Below are the maximum zone-centre phonon frequency without LO shift, mean nearest-neighbour distance, density and minimum optical phonon frequency of 11 crystals that contain oxygen. Each value was computed with MACE-MPA-0 in MACE.

```
crystal,structure,"max. phonon at Γ, no LO shift (cm⁻¹)",mean nearest-neighbour distance (Å),density (g/cm³),min. optical phonon at Γ (cm⁻¹)
TaFePb2O6,Pmm2,666.62,2.052,9.12,-32.54
Sr2ZnTeO6,I4/m,687.83,2.105,5.86,-50.26
TiNb2WO8,Pm,549.53,2.009,6.29,-54.81
Sb2SeO2,I4/mmm,384.67,2.462,6.73,-90.32
SnSiO4,Ima2,1046.57,1.734,2.43,-124.08
CaRu2PbO6,I-42m,581.62,2.105,7.34,-129.28
Y2TiNiO6,P4/mmm,738.33,2.048,5.46,-149.55
CrRe2O9,P4/mmm,846.08,1.864,5.77,-205.65
K2TaVO6,P4mm,923.64,2.039,4.36,-232.84
TiNbV2O8,C2/m,670.91,1.987,4.61,-353.87
NaMgPO3,Cmcm,793.83,1.894,2.74,-604.66
```

There is a general tendency for the minimum optical phonon frequency to be higher where the density is higher. Compare CaRu2PbO6 (density 7.34 g/cm³, minimum optical phonon frequency -129.28 cm⁻¹) with Sr2ZnTeO6 (density 5.86 g/cm³, minimum optical phonon frequency -50.26 cm⁻¹). The density is higher for CaRu2PbO6, but the minimum optical phonon frequency is lower, contrary to the tendency. The tendency is also broken by CrRe2O9 and SnSiO4. Although the density of CrRe2O9 is higher, at 5.77 g/cm³ against 2.43 g/cm³, its minimum optical phonon frequency of -205.65 cm⁻¹ is lower than the -124.08 cm⁻¹ of SnSiO4. Of the crystals listed, TaFePb2O6 has the highest minimum optical phonon frequency, -32.54 cm⁻¹, and NaMgPO3 has the lowest, -604.66 cm⁻¹.

A negative value in the phonon table is an imaginary frequency. It follows that the structure is not stable in the form considered.